**Progress table: elastic constant C44, elastic constant C12, shear modulus and volume per atom of crystals of three elements**

This report covers 11 crystals of three elements. For each of them I calculated the elastic constant C44, elastic constant C12, shear modulus and volume per atom with SevenNet-0 in SevenNet 0.13.0, and the table gives the values.

| crystal | C44 (GPa) | C12 (GPa) | shear modulus (GPa) | volume per atom (Å³) |
|---|---|---|---|---|
| W2MoC3 (P-6m2) | 139.8 | 294.95 | 137.5 | 10.537 |
| AlInO3 (R-3c) | 71.2 | 202.85 | 59.8 | 10.330 |
| TiTaW2 (P4mm) | 12.9 | 181.94 | 21.8 | 16.456 |
| AlCo4Si (P-6m2) | 37.0 | 170.16 | 61.2 | 11.037 |
| AlCoCu (P3m1) | 56.6 | 113.76 | 53.9 | 12.327 |
| Rb2Sn2O5 (P4/mmm) | 32.5 | 109.61 | 38.1 | 16.964 |
| Mn2CdO4 (I4_1/a) | 53.9 | 91.24 | 33.6 | 12.484 |
| GaFe6Bi (P-6m2) | 21.6 | 90.83 | 24.6 | 13.869 |
| CuPdSn2 (P-3m1) | 30.5 | 89.05 | 15.4 | 20.026 |
| BaSnO3 (cubic perovskite) | 82.6 | 81.91 | 81.4 | 14.685 |
| NaInO (P4/mmm) | 21.3 | 26.88 | 25.9 | 17.385 |

- I see a general tendency for a higher elastic constant C12 to go with a smaller volume per atom.
- The trend fails for TiTaW2 and Mn2CdO4. TiTaW2 leads in elastic constant C12, 181.94 GPa to 91.24 GPa, and yet its volume per atom of 16.456 Å³ is larger than the 12.484 Å³ of Mn2CdO4.
- Rb2Sn2O5 and GaFe6Bi break the tendency as well. In my results Rb2Sn2O5 has the higher elastic constant C12, 109.61 GPa against 90.83 GPa for GaFe6Bi, while its volume per atom of 16.964 Å³ is larger than the 13.869 Å³ I obtained for GaFe6Bi.
- The 3 crystals that contain tin have a mean volume per atom of 17.225 Å³, while the others average 13.053 Å³.